Here are 14 crystals that contain aluminium with their minimum direct gap and volume per atom. The values were calculated with PBEsol, using VASP 6.6.1.

| crystal | structure | minimum direct gap (eV) | volume per atom (Å³) |
|---|---|---|---|
| Sc3Zn2AlO8 | R-3m | 3.20 | 11.2 |
| AlPN2 | R3m | 1.46 | 10.3 |
| La2ScAlN4 | R3m | 0.23 | 13.7 |
| YAl3B2N6 | Cm | 0.92 | 10.6 |
| AlCuSe2 | R-3m | 1.74 | 21.7 |
| AlGaCu2O4 | Pc | 0.34 | 11.3 |
| InAlN2 | Pca2_1 | 1.54 | 12.7 |
| AlInO3 | I4/mcm | 0.82 | 9.9 |
| AlGa3SbAs3 | Pm | 0.27 | 24.2 |
| LaLuAl2O6 | Pm | 2.31 | 12.0 |
| BaAl2Si2O8 | P-3 | 5.06 | 14.7 |
| Al3Ga4SbAs6 | I-4m2 | 0.67 | 23.7 |
| Al2In2SbP3 | Cmm2 | 0.36 | 24.8 |
| AlCuSi2O6 | C2/c | 2.78 | 13.8 |

The volume per atom does not follow the minimum direct gap in any obvious way in this set. If you separate out the 6 crystals that contain oxygen, their mean minimum direct gap is 2.42 eV, compared with 0.90 eV for the rest. The minimum direct gap is largest for BaAl2Si2O8 (5.06 eV) and smallest for La2ScAlN4 (0.23 eV). One caution: a calculation of this kind does not show that a crystal can be made. Some of the ones here exist only on paper.